### Values of transverse speed of sound, shear modulus and elastic constant C44 calculated for crystals of four elements

Listed below are the transverse speed of sound, shear modulus and elastic constant C44 of 9 crystals of four elements, as calculated with rigid-ion Morse using LAMMPS 22 Jul 2025.

```
crystal     structure  transverse speed of sound (km/s)  shear modulus (GPa)  C44 (GPa)
MnZnSn2O6          R3                             3.087                   61      44.17
CaMgFe4O8         R3m                             3.649                   60      47.65
Mg4TiSiO8        P3m1                             3.618                   41      52.51
LiAlSn2O6          R3                             3.547                   73      56.80
MgZnGe2O6          R3                             4.005                   90      59.97
SrCaZr2O6      P4/mmm                             4.558                   99      65.51
Mg4SiGeO8       F-43m                             4.816                   89     101.78
Sr2TiSnO6       Fm-3m                             4.037                   93     105.30
BaSr2Ge3O9     P4/mmm                             3.998                  104     156.72
```

In general, a higher shear modulus is accompanied by a higher elastic constant C44. Counter to this tendency, the elastic constant C44 of MnZnSn2O6 (44.17 GPa) is lower than that of Mg4TiSiO8 (52.51 GPa), even though the shear modulus of MnZnSn2O6 is higher (61 GPa vs 41 GPa). Whether every one of these crystals can be synthesised cannot be determined from such calculations, and some are known only as hypothetical structures.